The distance to the site's neighbours and change in volume per atom given here for 11 manganese-doped crystals came from MACE-MPA-0 calculations run in MACE 0.3.16.

| crystal | crystal structure | defect | mean distance to neighbours (Å) | change in volume (%) |
|---|---|---|---|---|
| YScN2 | P3m1 | Mn-doped, cell of 36 atoms | 2.27 | −1.15 |
| MgCdS2 | P3m1 | Mn-doped, cell of 36 atoms | 2.42 | −1.03 |
| ScSbO4 | Cmmm | Mn-doped, cell of 24 atoms | 2.05 | −1.03 |
| CrWSi4 | C2/m | Mn-doped, cell of 36 atoms | 2.54 | −0.23 |
| Hf2CuAuSi4 | P-4m2 | Mn-doped, cell of 32 atoms | 2.60 | 0.12 |
| ZnCdSeS | Pmm2 | Mn-doped, +0.75% biaxial strain in the (100) plane, cell of 32 atoms | 2.48 | 0.41 |
| SiGe2 | F222 | Mn-doped, −1% biaxial strain in the (110) plane, cell of 30 atoms | 2.40 | 0.47 |
| Ti3SeS2 | P-6m2 | Mn-doped, cell of 24 atoms | 2.58 | 0.74 |
| YGa5Co | P4/mmm | Mn-doped, cell of 28 atoms | 2.51 | 0.96 |
| TlNi2S2 | I4/mmm | Mn-doped, cell of 25 atoms | 2.20 | 1.28 |
| LiTaO3 | R3c | Mn-doped, cell of 40 atoms | 2.27 | 2.55 |

Knowing the distance to the site's neighbours of a crystal here gave no clear indication of its change in volume per atom. The distance to the site's neighbours ranged from 2.05 Å for Mn-doped ScSbO4 to 2.60 Å for Mn-doped Hf2CuAuSi4. Averaged over the 3 crystals that contain silicon, the distance to the site's neighbours was 2.51 Å. For the remaining crystals the mean was 2.35 Å. With almost equal distances to the site's neighbours, 2.42 Å for Mn-doped MgCdS2 and 2.40 Å for Mn-doped SiGe2, the two crystals still differed clearly in change in volume per atom: −1.03 % against 0.47 %.